**Band gap, work function and surface energy of films with (11-20) faces that contain tin**

Calculations with PBE in GPAW 26.7.0 supplied the band gap, work function and surface energy shown for the 7 films with (11-20) faces that contain tin in this table.

| crystal | crystal structure | film | band gap (eV) | work function (eV) | surface energy (J/m²) |
|---|---|---|---|---|---|
| GaAg2Sn(11-20) | P-6m2 | 9.7 Å | 0.000 | 4.154 | 0.33 |
| Si3SnC4(11-20) | P3m1 | 4.8 Å | 0.000 | 4.938 | 2.20 |
| SnP(11-20) | P-3m1 | 6.2 Å | 0.000 | 4.373 | 0.39 |
| HfCdAu2Sn2(11-20) | R3m | 4.6 Å | 0.000 | 4.253 | 0.86 |
| InAgSn(11-20) | P3m1 | 8.5 Å | 0.000 | 4.082 | 0.31 |
| MgSnN2(11-20) | P-6m2 | 7.5 Å | 0.000 | 4.618 | 0.98 |
| Li3ZnSn(11-20) | R3m | 9.1 Å | 0.000 | 3.593 | 0.62 |

Of the crystals in the table, Si3SnC4(11-20) has the highest surface energy, at 2.20 J/m², and InAgSn(11-20) has the lowest, at 0.31 J/m². There is a broad tendency for the work function to follow the surface energy, so that a higher surface energy mostly comes with a larger work function. Not every pair follows it, however. For Li3ZnSn(11-20) the surface energy is 0.62 J/m² and for GaAg2Sn(11-20) it is 0.33 J/m², so Li3ZnSn(11-20) has the higher surface energy, but its work function of 3.593 eV is smaller than the 4.154 eV found for GaAg2Sn(11-20).